For 9 crystals of four elements, band gap and effective electron mass as calculated with RPBE using SIESTA. Structures were relaxed beforehand with r2SCAN. The mean atomic mass is not calculated but taken from the formula.

| crystal | structure | band gap (eV) | mean atomic mass (u) | electron mass (mₑ) |
|---|---|---|---|---|
| Cs2V2I3Br3 | P-3m1 | 0.598 | 98.8 | 1.56 |
| Cs2V2I3Br3 | P-6m2 | 0.720 | 98.8 | 2.08 |
| SrCd2AsP | P4mm | 0.857 | 83.7 | 0.23 |
| Zn2Cd3HgS6 | Cm | 1.296 | 71.7 | 0.15 |
| LaZrNO2 | Pmma | 1.450 | 55.2 | 0.53 |
| SiGe2SnO8 | C2/c | 1.827 | 35.0 | 0.28 |
| ScTa2InO8 | P2 | 3.611 | 54.1 | 1.37 |
| Tl6SiGeF14 | Cmmm | 3.678 | 72.4 | 0.49 |
| LaY5Al2O12 | Cm | 4.592 | 41.5 | 0.59 |

LaY5Al2O12 tops the table in band gap with 4.592 eV, and Cs2V2I3Br3 (P-3m1) comes last with 0.598 eV. Mostly, a crystal with a larger band gap has a lower mean atomic mass. An exception is Tl6SiGeF14: its band gap is larger than that of LaZrNO2 (3.678 eV against 1.450 eV), yet its mean atomic mass is higher (72.4 u against 55.2 u). Crystals that contain oxygen (4 of them) average 2.870 eV in band gap, against 1.430 eV for the others.